### Ionisation energy, electron affinity and band gap across a set of films that contain oxygen

Using the unnamed code at the r2SCAN level, we computed the ionisation energy, electron affinity and band gap of 11 films that contain oxygen. The table collects these results.

| crystal | crystal structure | film | ionisation energy (eV) | electron affinity (eV) | band gap (eV) |
|---|---|---|---|---|---|
| Mg2CdO3(10-10) | P-3m1 | 5.4 Å | 2.685 | 2.364 | 0.321 |
| AlAgO2(10-10) | P6_3/mmc | 12.5 Å | 5.362 | 3.865 | 1.497 |
| TiWO5(100) | Pmn2_1 | 5.7 Å | 7.237 | 5.255 | 1.983 |
| InGaZnO4(11-20) | R3m | 6.6 Å | 6.513 | 4.398 | 2.115 |
| MgSb2O6(100) | P4_2/mnm | 7.0 Å | 8.543 | 6.104 | 2.439 |
| BaO(001) | rock salt | 11.0 Å | 3.167 | 0.704 | 2.464 |
| GeO2(100) | rutile | 8.9 Å | 8.841 | 5.825 | 3.015 |
| LaYO3(001) | C2/m | 5.7 Å | 5.147 | 1.302 | 3.845 |
| HfTiO4(100) | – | 12 Å, O at the surface | 7.529 | 3.605 | 3.925 |
| HfO2(100) | P4_2/nmc | 3.5 Å | 6.446 | 1.963 | 4.483 |
| YTaO4(110) | C2/c | 4.7 Å | 6.519 | 1.512 | 5.008 |

In most cases, the crystal with the larger electron affinity also has the higher ionisation energy. A counterexample is found in AlAgO2(10-10) and YTaO4(110): 3.865 eV against 1.512 eV in electron affinity, so AlAgO2(10-10) has the larger electron affinity, but 5.362 eV against 6.519 eV in ionisation energy, so its ionisation energy is lower.